### A table of net spin moment per atom and density of states near the Fermi level for films that contain iron

Using FLEUR with LDA (VWN), the net spin moment per atom and density of states near the Fermi level of 10 films that contain iron were calculated, and they are listed in the following table. The calculations used crystal structures that had been relaxed beforehand with PBEsol.

| crystal | crystal structure | film | net moment per atom (μB) | DOS within 0.2 eV of the Fermi level (states/eV per atom) |
|---|---|---|---|---|
| FeB(001) | Pnma | 9.9 Å | 0.726 | 0.758 |
| Fe3Sn(0001) | P6_3/mmc | 8.5 Å | 1.646 | 0.775 |
| FePt(110) | P4/mmm | 9.5 Å | 1.662 | 0.948 |
| FeNi(001) | – | 8 Å, Fe at the surface | 1.677 | 0.962 |
| FeCu(110) | P4/mmm | 8.7 Å | 1.357 | 1.015 |
| AlFe(110) | CsCl type | 10.1 Å | 0.566 | 1.034 |
| FeCo3(111) | Cu3Au type | 6.0 Å | 1.856 | 1.113 |
| FeNi2Pt(110) | Pmmm | 8.4 Å | 1.112 | 1.154 |
| FeCo(100) | Cmmm | 5.6 Å | 2.225 | 1.216 |
| FeRu2(0001) | – | 13 Å, Fe at the surface | 0.783 | 1.360 |

No clear connection between the net spin moment per atom and the density of states near the Fermi level can be seen in this table.